### Computed defect formation energy and density of states near the Fermi level for a set of point defects in crystals that contain tin

We calculated the defect formation energy and density of states near the Fermi level of 12 point defects in crystals that contain tin with PBEsol in VASP. The results are collected in the table below.

| crystal | crystal structure | defect | defect formation energy (eV) | DOS within 0.4 eV of the Fermi level (states/eV per atom) |
|---|---|---|---|---|
| Si4Ge3Sn | P3m1 | Ge vacancy (next to 4 Si), cell of 31 atoms | 3.1 | 0.2 |
| Zr6AlSn | Pm-3 | Sn vacancy, cell of 31 atoms | 4.1 | 1.2 |
| Ti2ZnSn | Pmmm | Sn vacancy, cell of 31 atoms | 2.3 | 0.9 |
| Si3Ge2Sn2C3 | P3m1 | Li interstitial, cell of 31 atoms | 0.5 | 0.1 |
| Si2Ge3Sn | P3m1 | Si-on-Ge antisite (next to 1 Si and 3 Sn), cell of 24 atoms | 0.1 | 0.1 |
| GeSn | wurtzite | O interstitial, cell of 37 atoms | −1.5 | 0.1 |
| Cu6GeSn | Pmm2 | Sn-on-Ge antisite, cell of 32 atoms | 0.1 | 0.3 |
| Ge3Sn | P-4m2 | Ge vacancy (next to 2 Ge and 2 Sn), cell of 31 atoms | 1.7 | 0.3 |
| MgCu4Sn | F-43m | Cu vacancy, cell of 23 atoms | 1.2 | 0.3 |
| SiGe2Sn | R3m | Ge vacancy (next to 3 Si and 1 Sn), cell of 27 atoms | 1.4 | 0.2 |
| Si5Sn3 | P1 | Si-on-Sn antisite (next to 1 Si and 3 Sn), cell of 32 atoms | 0.1 | 0.1 |
| Si3GeSnC3 | P3m1 | Sn-on-Ge antisite, cell of 32 atoms | 0.7 | 0.1 |

The Sn vacancy in Zr6AlSn has the highest defect formation energy, 4.1 eV. The O interstitial in GeSn has the lowest, −1.5 eV. The table shows a tendency for the defect formation energy to increase with the density of states near the Fermi level. Some crystals do not fit this tendency. The tendency does not hold for the Sn-on-Ge antisite in Cu6GeSn and the Sn-on-Ge antisite in Si3GeSnC3. For the Sn-on-Ge antisite in Cu6GeSn, the density of states near the Fermi level is 0.3 states/eV per atom and the defect formation energy is 0.1 eV. For the Sn-on-Ge antisite in Si3GeSnC3, they are 0.1 states/eV per atom and 0.7 eV. So the Sn-on-Ge antisite in Cu6GeSn has the higher density of states near the Fermi level but the lower defect formation energy. Each defect is neutral, and its energy is counted relative to the pure elements, which supply or take up the exchanged atoms.